Crystals that contain iodine: band gaps

For 13 crystals that contain iodine, I computed the band gaps with PySCF at the PBEsol level, and the results are collected in the following table. The structures used here had previously been relaxed with r2SCAN. The mean atomic mass in the table is not a result of the calculations but follows from the chemical formula.

| crystal | structure | mean atomic mass (u) | band gap (eV) |
|---|---|---|---|
| CsCaIBr2 | P4/mmm | 91.94 | 4.00 |
| K3MoI6 | Fm-3m | 97.46 | 1.24 |
| CsGeIBr2 | P4/mmm | 98.45 | 0.39 |
| RbI | rock salt | 106.18 | 3.62 |
| CsGeI2Br | P4/mmm | 107.85 | 0.40 |
| CsSnI2Br | P4/mmm | 117.06 | 0.24 |
| CsHgIBr2 | P4/mmm | 124.04 | 0.00 |
| Rb2PtI6 | Fm-3m | 125.27 | 0.41 |
| CsPbIBr2 | P4/mmm | 125.36 | 1.32 |
| CsSnI3 | P4/mbm | 126.46 | 0.18 |
| CsI | rock salt | 129.91 | 3.71 |
| CsPbI2Br | P4/mmm | 134.76 | 1.19 |
| CsPbI3 | P4/mbm | 144.16 | 1.12 |

Of the crystals in the table, CsCaIBr2 has the largest band gap (4.00 eV) and CsHgIBr2 the smallest (0.00 eV). Sorting the crystals by band gap does not bring their mean atomic masses into any recognizable pattern. The series CsGeI2Br 0.40 eV, CsSnI2Br 0.24 eV, CsPbI2Br 1.19 eV differs in one element only, taken from successive rows of one group. The band gap rises at some steps and falls at others.

PBEsol usually gives band gaps that are smaller than measured. Whether each of these crystals can actually be made is not shown by such calculations. Some are known only on paper.